### Calculated lattice parameter a and density of crystals of space group Fm-3m that contain chlorine

For 6 crystals of space group Fm-3m that contain chlorine, the lattice parameter a and density given here were obtained from PET-OMAD-S calculations carried out with UPET 0.3.1. The mean atomic mass needs no calculation of the crystal and is obtained from the formula alone.

| crystal | a (Å) | mean atomic mass (u) | density (g/cm³) |
|---|---|---|---|
| CsTlCl3 | 11.03 | 89 | 4.388 |
| Cs2SnCl6 | 10.35 | 66 | 3.581 |
| Rb2SnCl6 | 10.10 | 56 | 3.243 |
| Cs2NaYCl6 | 10.66 | 59 | 3.236 |
| K2SnCl6 | 9.95 | 46 | 2.763 |
| K2TiCl6 | 9.73 | 38 | 2.443 |

- In general, a larger lattice parameter a goes along with a higher mean atomic mass in this set.
- The tendency does not hold for every pair. Cs2NaYCl6 has the larger lattice parameter a (10.66 Å against 10.35 Å for Cs2SnCl6), yet its mean atomic mass of 59 u is lower than that of Cs2SnCl6, at 66 u.
- The lattice parameter a is largest for CsTlCl3, at 11.03 Å, and smallest for K2TiCl6, at 9.73 Å.